Crystals of three elements: computed minimum direct gaps

For 9 crystals of three elements, the minimum direct gaps were calculated with WC+SOC using GPAW, and the results are collected in the following table. Before these calculations, all structures were relaxed with PBE. No calculation is needed for the mean atomic mass, which is given by the formula.

| crystal | structure | mean atomic mass (u) | minimum direct gap (eV) |
|---|---|---|---|
| LiAuCl2 | P3m1 | 69 | 0.95 |
| LiAgCl2 | P3m1 | 46 | 2.18 |
| Ga2AsP | R3m | 61 | 0.58 |
| LiCuCl2 | P3m1 | 35 | 1.27 |
| Ga2InP3 | P6_3mc | 58 | 0.69 |
| Al2AsP | P3m1 | 40 | 1.70 |
| Ga2AsP | P3m1 | 61 | 0.56 |
| RbZnF3 | cubic perovskite | 42 | 4.66 |
| Cd4SeS3 | P3m1 | 78 | 0.48 |

In most cases, a crystal with a larger minimum direct gap has a lower mean atomic mass. For LiAgCl2 and LiCuCl2 the tendency does not hold. With 2.18 eV, the minimum direct gap of LiAgCl2 is larger than the 1.27 eV of LiCuCl2, yet its mean atomic mass, 46 u, is higher than 35 u.

RbZnF3 has the largest minimum direct gap in the table, 4.66 eV, and Cd4SeS3 the smallest minimum direct gap, 0.48 eV. Averaged over the 3 crystals that contain gallium, the minimum direct gap is 0.61 eV. For the remaining crystals the mean is 1.87 eV.